This table holds the calculated Debye temperature, Young's modulus and net spin moment per atom of 11 crystals that contain manganese. The calculations were done in the unnamed code at the PBE level.

```
crystal,elastic Debye temperature (K),Young's modulus (GPa),net moment per atom (μB)
CaMnS2 (I4_1/amd),401,91,0.0
MgMnS2 (P-4m2),313,50,0.0
MnZnS2 (Cm),308,63,0.0
BaMnBiAs (I4/mmm),213,66,0.0
MnF2 (rutile),375,73,0.0
Li2MnF6 (P4_2/mnm),444,69,0.3
K2MgMnF6 (C2/m),395,67,0.5
MgMnO3 (R-3),707,228,0.6
TiMnO3 (R-3),541,158,1.0
MnFeNi6 (Fm-3m),502,251,1.2
Mn4P (Pm-3m),332,86,2.6
```

The Young's modulus is highest for MnFeNi6 (251 GPa) and lowest for MgMnS2 (50 GPa). Crystals with a higher Young's modulus mostly have a higher Debye temperature as well. This does not hold for BaMnBiAs and MgMnS2. The Young's modulus of BaMnBiAs is higher (66 GPa against 50 GPa), but its Debye temperature of 213 K is lower than the 313 K of MgMnS2.